The values of mean nearest-neighbour distance and formation energy shown here for 10 crystals of space group R-3m were obtained from calculations with PET-OMat-S, run in UPET.

```
crystal	mean nearest-neighbour distance (Å)	formation energy (eV/atom)
Ni2PdPt	2.627	-0.0044
GaSb	2.606	-0.0744
CdFe2Co4Si	2.390	-0.0856
TiAl	2.861	-0.2130
Al3Co2	2.468	-0.2288
InCo3SnS2	2.309	-0.3725
TaCrN2	2.106	-0.7118
Sc2CN	2.285	-1.0603
NaYbS2	2.760	-1.8721
Sr2TeS	3.148	-1.9146
```

In this table, mean nearest-neighbour distance and formation energy show no clear relation to each other.